Let me start with what is in the table: 7 crystals of space group C222 and their lattice parameter a and lattice parameter b, each value from an ABINIT calculation with PBE.

| crystal | a (Å) | b (Å) |
|---|---|---|
| HfTi2O6 | 5.8078 | 10.3367 |
| Hf2GeO6 | 6.0379 | 10.1241 |
| Ge2SnO6 | 5.5211 | 9.8586 |
| Ti2GeO6 | 5.6947 | 9.7539 |
| SnC2O6 | 4.4727 | 8.9250 |
| Ti2NbGe6 | 4.9768 | 8.6089 |
| GeC2O6 | 4.4821 | 8.3081 |

If we look down the lattice parameter a column, Hf2GeO6 has the largest lattice parameter a, 6.0379 Å, while SnC2O6 has the smallest lattice parameter a, 4.4727 Å. As a rough rule in this table, a larger lattice parameter a goes along with a larger lattice parameter b, with some exceptions. One exception is Hf2GeO6 against HfTi2O6: Hf2GeO6 has the larger lattice parameter a (6.0379 Å against 5.8078 Å), yet its lattice parameter b is smaller, 10.1241 Å against 10.3367 Å.